# Longitudinal speed of sound, estimated Vickers hardness and Debye temperature computed for a set of crystals that contain antimony

We report the longitudinal speed of sound, estimated Vickers hardness and Debye temperature of 8 crystals that contain antimony. All values were computed with PET-OMat-S in UPET 0.3.1.

```
crystal,structure,longitudinal speed of sound (km/s),estimated Vickers hardness (GPa),elastic Debye temperature (K)
Al2GaSbP2,Imm2,5.665,5.60,370
Al3GaSbAs2P,Cm,5.379,5.55,352
Al2SbAs,Pca2_1,5.072,4.90,319
Al2In2SbAs3,Pm,4.418,4.37,272
AlGa6In5Sb9As3,Cm,3.794,3.63,226
GaIn2SbAs2,I-4m2,3.828,3.50,224
Ga3InSb4,I-42m,3.719,3.65,223
InSb,zinc blende,3.320,2.47,175
```

A higher Debye temperature usually goes with a higher estimated Vickers hardness in this set. The trend does not hold for AlGa6In5Sb9As3 and Ga3InSb4. AlGa6In5Sb9As3 has a Debye temperature of 226 K, which is higher than the 223 K of Ga3InSb4. Its estimated Vickers hardness of 3.63 GPa is still lower than the 3.65 GPa of Ga3InSb4.